### Computed minimum direct gaps of selected crystals of space group P3m1

For 9 crystals of space group P3m1, the minimum direct gaps were calculated with PBE, using GPAW 26.7.0, and are summarised in the table. The column of mean atomic mass is derived from the chemical formula alone.

```
crystal      minimum direct gap (eV)  mean atomic mass (u)
SnPb2Se2S                        0.2                120.52
Zn2Cd5HgSe8                      0.2                 95.32
Sr3SnSe                          0.6                 92.11
Sr3SiSe                          0.7                 73.98
Sr3GeSe                          0.7                 82.89
CdPb2SeS2                        0.7                111.65
CdS                              1.1                 72.23
LaSc2BiO6                        2.0                 53.38
MgZn5S6                          2.1                 45.30
```

The mean atomic mass and the minimum direct gap tend to move in opposite directions, a higher mean atomic mass usually being accompanied by a smaller minimum direct gap. One departure from this is found for CdPb2SeS2 compared with Sr3SnSe. The mean atomic mass is higher for CdPb2SeS2 (111.65 u against 92.11 u), but the minimum direct gap is larger (0.7 eV against 0.6 eV). Among the 6 crystals that contain selenium, the minimum direct gap averages 0.5 eV, against 1.7 eV among the others.

It should be kept in mind that some of these crystals are known only from calculations. Whether all of them can be made is not shown here.